**Results for crystals that contain lead: band gap and volume per atom**

For 8 crystals that contain lead, the band gap and volume per atom were calculated with AM05 using Quantum ESPRESSO 7.5. The results are tabulated below.

| crystal | structure | band gap (eV) | volume per atom (Å³) |
|---|---|---|---|
| SrMgMoPbO6 | I-4 | 2.1 | 12.41 |
| CdPbSeS | P4/mmm | 0.0 | 24.25 |
| PbTiO3 | cubic perovskite | 1.6 | 12.11 |
| CsPbCl3 | cubic perovskite | 2.0 | 36.37 |
| BaSrPb2O6 | Imm2 | 0.4 | 15.39 |
| Cu2PbS2 | I4/mmm | 0.0 | 17.20 |
| CsPbBr3 | cubic perovskite | 1.6 | 41.99 |
| Al2Ni7Pb2 | P-6m2 | 0.0 | 13.54 |

In this set, the band gap did not follow the volume per atom in any clear way.